Computed values for crystals of two elements: mean nearest-neighbour distance, density and Fermi velocity

Below are the mean nearest-neighbour distance, density and Fermi velocity of 13 crystals of two elements. None of these numbers comes from experiment. They were all calculated in the unnamed plane-wave code at the r2SCAN+rVV10 level.

| crystal | mean nearest-neighbour distance (Å) | density (g/cm³) | mean Fermi velocity (×10⁵ m/s) |
|---|---|---|---|
| Ag2O (CdI2 type) | 2.301 | 9.213 | 3.822 |
| LaI (NiAs type) | 3.331 | 6.731 | 3.859 |
| NbN (NiAs type) | 2.206 | 8.376 | 4.569 |
| ScAg (CsCl type) | 2.946 | 6.448 | 5.211 |
| CuMo (R-3m) | 2.646 | 9.651 | 6.100 |
| Mo2C (CdI2 type) | 2.109 | 9.100 | 6.562 |
| NbIr3 (Cu3Au type) | 2.750 | 18.905 | 6.593 |
| TaC (P6_3/mmc) | 2.133 | 12.350 | 6.607 |
| TaIr3 (Cu3Au type) | 2.749 | 21.414 | 6.776 |
| InNi (CsCl type) | 2.685 | 9.664 | 7.561 |
| In2Ni (P4/mmm) | 2.657 | 8.304 | 7.618 |
| Mg3Cd (Cu3Au type) | 3.114 | 3.605 | 10.949 |
| Si3Sn (I4/mmm) | 2.853 | 4.733 | 14.288 |

Now compare Fermi velocity and mean nearest-neighbour distance. In this table there is no clear relation between them. Take Mo2C and NbIr3. By Fermi velocity they are almost twins, at 6.562 ×10⁵ m/s and 6.593 ×10⁵ m/s. By mean nearest-neighbour distance they differ clearly, at 2.109 Å and 2.750 Å.